Here we look at 7 crystals that contain selenium. The table shows their Young's modulus, mean nearest-neighbour distance and bulk modulus. We calculated these values with PBE, using the unnamed plane-wave code. The average atomic mass is given for reference. It follows from the formula of each crystal.

```
crystal	structure	mean atomic mass (u)	Young's modulus (GPa)	mean nearest-neighbour distance (Å)	bulk modulus (GPa)
Li3PSe2S2	Fmm2	34.2	19.87	2.270	18.0
Mg6Te2SeS3	P31m	48.0	42.18	2.537	43.8
AlCuSe2	I-42d	62.1	75.05	2.433	64.1
NbVSe4	Pmma	76.6	23.61	2.416	34.8
Sn4Se7S	R3m	88.3	48.75	2.707	31.4
Ge3PbTeSe3	Cm	98.7	35.25	2.711	29.7
CdHg2Te2Se	P3m1	141.3	35.21	2.791	36.9
```

There is a tendency in the table. Crystals with a larger mean nearest-neighbour distance generally show a higher mean atomic mass. It holds for most crystals, but not necessarily for all. Take Mg6Te2SeS3 and NbVSe4 as a counterexample. Their mean nearest-neighbour distance values are 2.537 Å and 2.416 Å. Their mean atomic mass values are 48.0 u and 76.6 u. So Mg6Te2SeS3 has the larger mean nearest-neighbour distance, but its mean atomic mass is lower. Which crystal has the largest mean nearest-neighbour distance? The answer is CdHg2Te2Se, with 2.791 Å. The smallest mean nearest-neighbour distance is found for Li3PSe2S2, with 2.270 Å.